Calculated distance to the site's neighbours, change in volume per atom and gap between filled and empty levels of platinum-doped crystals

Table 1 lists the distance to the site's neighbours, change in volume per atom and gap between filled and empty levels of 9 platinum-doped crystals, calculated at the r2SCAN+rVV10 level with the unnamed code.

| crystal | crystal structure | defect | mean distance to neighbours (Å) | change in volume (%) | gap between filled and empty levels (eV) |
|---|---|---|---|---|---|
| Cu2ZnSnSe4 | I-42m | Pt-doped, cell of 32 atoms | 2.4345 | -1.92 | 0.000 |
| NiSnF6 | R-3 | Pt-doped, cell of 32 atoms | 1.9540 | -1.84 | 2.217 |
| SnS2 | CdI2 type | Pt-doped, cell of 27 atoms | 2.3991 | -1.34 | 1.855 |
| HfS2 | CdI2 type | Pt-doped, cell of 27 atoms | 2.4339 | -1.28 | 1.408 |
| GaSb | zinc blende | Pt-doped, cell of 32 atoms | 2.5588 | -0.56 | 0.000 |
| ScNiSb | half-Heusler | Pt-doped, cell of 48 atoms | 2.6988 | 0.98 | 0.276 |
| Si3N4 | P6_3/m | Pt-doped, cell of 42 atoms | 1.9989 | 1.36 | 0.611 |
| GeO2 | P4_2/mnm | Pt-doped, cell of 24 atoms | 1.9737 | 2.26 | 2.201 |
| SiO2 | P4_2/mnm | Pt-doped, cell of 48 atoms | 1.9404 | 2.48 | 3.518 |

There is a clear tendency for the gap between filled and empty levels to be smaller in crystals whose distance to the site's neighbours is larger. For Pt-doped ScNiSb and Pt-doped Cu2ZnSnSe4, the trend does not hold: the distance to the site's neighbours is 2.6988 Å for Pt-doped ScNiSb and 2.4345 Å for Pt-doped Cu2ZnSnSe4, whereas the gap between filled and empty levels is 0.276 eV and 0.000 eV, respectively, so the gap between filled and empty levels of Pt-doped ScNiSb is larger. Pt-doped ScNiSb shows the largest distance to the site's neighbours in the set, 2.6988 Å, and Pt-doped SiO2 the smallest, 1.9404 Å. Pt-doped Si3N4 and Pt-doped GeO2 have nearly the same distance to the site's neighbours (1.9989 Å and 1.9737 Å) but clearly different gaps between filled and empty levels (0.611 eV and 2.201 eV).